**Calculated elastic constant C12 and volume per atom of crystals that contain arsenic**

This table collects calculated elastic constant C12 and volume per atom for 8 crystals that contain arsenic. All values come from PBE+D3(BJ) calculations carried out in VASP.

```
crystal,structure,C12 (GPa),volume per atom (Å³)
Al3As2P,I-4m2,32,21.886
CuAsPCl,P3m1,37,18.210
Al2BiAs,P-4m2,22,27.113
BiAsTe2Se,R3m,21,28.381
IrAsI,P3m1,56,22.217
MoAsF,R3m,44,16.003
LaAs,rock salt,20,28.672
SbAsI3Cl3,P3,1,34.562
```

On the whole, the elastic constant C12 is lower where the volume per atom is larger. The tendency does not hold for IrAsI and CuAsPCl. With a volume per atom of 22.217 Å³, IrAsI exceeds CuAsPCl (18.210 Å³), while its elastic constant C12 of 56 GPa is higher than the 37 GPa of CuAsPCl.